**How crystals of space group Pmm2 compare in band gaps**

None of the numbers below were measured. The band gaps of these 6 crystals of space group Pmm2 were calculated with DD-RSH-CAM in the unnamed code. Before these calculations, the structures had been relaxed with r2SCAN. Mean atomic masses need no calculations of this kind, since the formula fixes them.

```
crystal	mean atomic mass (u)	band gap (eV)
Cd4SeS3	78	2.3
Zn4SeS3	55	3.6
BaTi2PbO6	54	4.2
SrTi2PbO6	49	4.2
CaTi2PbO6	44	5.0
MgTi2PbO6	42	5.2
```

There is a clear tendency here for a higher mean atomic mass to come with a smaller band gap.